The following table holds Young's modulus, elastic constant C12, net spin moment per atom and elastic constant C44 of 6 crystals of three elements, as computed with PBE in the unnamed plane-wave code.

| crystal | Young's modulus (GPa) | C12 (GPa) | net moment per atom (μB) | C44 (GPa) |
|---|---|---|---|---|
| Cs2MoCl6 (Fm-3m) | 9 | 7.0 | 0.22 | 4.8 |
| ZrNiF6 (Fm-3m) | 92 | 28.3 | 0.25 | 17.9 |
| Fe3Co2Ni (P-3m1) | 107 | 145.3 | 2.09 | 42.7 |
| CrWO6 (P4/mmm) | 285 | 54.5 | 0.02 | 67.5 |
| Zn2RhRu (Heusler) | 165 | 159.4 | 0.23 | 110.9 |
| Cr3InN4 (Pm-3m) | 305 | 127.7 | 1.10 | 124.0 |

For the Young's modulus, Cr3InN4 leads the table with 305 GPa, and Cs2MoCl6 comes last with 9 GPa. The elastic constant C44 and the Young's modulus tend to rise together here: a higher elastic constant C44 usually comes with a higher Young's modulus. Compare Zn2RhRu with CrWO6: the elastic constant C44 of Zn2RhRu is higher (110.9 GPa against 67.5 GPa), and still its Young's modulus is lower, at 165 GPa against 285 GPa.